# Computed Debye temperature and band gap for crystals that contain antimony

The table below lists the Debye temperature and band gap of 8 crystals that contain antimony, calculated with PBEsol in Quantum ESPRESSO 7.5.

| crystal | elastic Debye temperature (K) | band gap (eV) |
|---|---|---|
| In4SbAsP2 (P-42m) | 241.4 | 0.000 |
| SrAuSb (P6_3/mmc) | 212.8 | 0.000 |
| Al2In2Sb3As (Pmm2) | 242.4 | 0.308 |
| CsMnSb (P4/nmm) | 159.3 | 0.601 |
| Al3SbAs2 (I-4m2) | 340.0 | 1.094 |
| ScSbO4 (Cmmm) | 602.0 | 1.552 |
| PbSb2O6 (P-31m) | 348.9 | 1.901 |
| PbSbAsO6 (P312) | 376.6 | 1.923 |

Start with the extremes: the Debye temperature is highest for ScSbO4, at 602.0 K, and lowest for CsMnSb, at 159.3 K. As a rule, the higher the Debye temperature, the larger the band gap, though not without exceptions.

CsMnSb and In4SbAsP2 break the rule: In4SbAsP2 has a higher Debye temperature (241.4 K against 159.3 K) and still a smaller band gap (0.000 eV against 0.601 eV). Mean Debye temperature: 442.5 K for the 3 crystals that contain oxygen, 239.2 K for all others.